We consider here 11 crystals that contain silver, whose minimum direct gap, density and volume per atom were computed with vdW-DF-C09 in SIESTA 5.4.2 and are listed in the table that follows. The mean atomic mass depends only on the formula and is therefore not a calculated quantity.

```json
[
  {"crystal": "Ag4I2BrCl", "structure": "I4mm", "minimum direct gap (eV)": 0.988, "density (g/cm³)": 6.23, "mean atomic mass (u)": 100.08, "volume per atom (Å³)": 26.663},
  {"crystal": "AgNbO3", "structure": "cubic perovskite", "minimum direct gap (eV)": 1.518, "density (g/cm³)": 6.64, "mean atomic mass (u)": 49.75, "volume per atom (Å³)": 12.450},
  {"crystal": "AgCl", "structure": "rock salt", "minimum direct gap (eV)": 3.249, "density (g/cm³)": 5.81, "mean atomic mass (u)": 71.66, "volume per atom (Å³)": 20.478},
  {"crystal": "AgGaS2", "structure": "I-42d", "minimum direct gap (eV)": 1.046, "density (g/cm³)": 4.66, "mean atomic mass (u)": 60.43, "volume per atom (Å³)": 21.549},
  {"crystal": "NaAg3I4", "structure": "P-43m", "minimum direct gap (eV)": 1.924, "density (g/cm³)": 4.87, "mean atomic mass (u)": 106.78, "volume per atom (Å³)": 36.404},
  {"crystal": "Ag2AuCl3", "structure": "Cmcm", "minimum direct gap (eV)": 0.360, "density (g/cm³)": 6.79, "mean atomic mass (u)": 86.51, "volume per atom (Å³)": 21.170},
  {"crystal": "Cs2AgBiCl6", "structure": "Fm-3m", "minimum direct gap (eV)": 2.712, "density (g/cm³)": 4.28, "mean atomic mass (u)": 79.54, "volume per atom (Å³)": 30.833},
  {"crystal": "V2AgHO6", "structure": "R3", "minimum direct gap (eV)": 1.121, "density (g/cm³)": 4.84, "mean atomic mass (u)": 30.68, "volume per atom (Å³)": 10.535},
  {"crystal": "AgBiCl4", "structure": "C2/m", "minimum direct gap (eV)": 1.436, "density (g/cm³)": 4.82, "mean atomic mass (u)": 76.44, "volume per atom (Å³)": 26.334},
  {"crystal": "NaAgO2", "structure": "C2/m", "minimum direct gap (eV)": 0.862, "density (g/cm³)": 5.30, "mean atomic mass (u)": 40.71, "volume per atom (Å³)": 12.746},
  {"crystal": "Ag2CO3", "structure": "P2_1/m", "minimum direct gap (eV)": 1.216, "density (g/cm³)": 6.35, "mean atomic mass (u)": 45.96, "volume per atom (Å³)": 12.018}
]
```

Taken as a whole, the table shows the mean atomic mass increasing with the volume per atom, albeit not in every case. Compare AgBiCl4 with Ag2AuCl3. With 26.334 Å³ against 21.170 Å³, AgBiCl4 has a larger volume per atom, yet its mean atomic mass of 76.44 u is lower than the 86.51 u of Ag2AuCl3. The 4 crystals that contain oxygen have a mean volume per atom of 11.937 Å³, the remainder one of 26.204 Å³.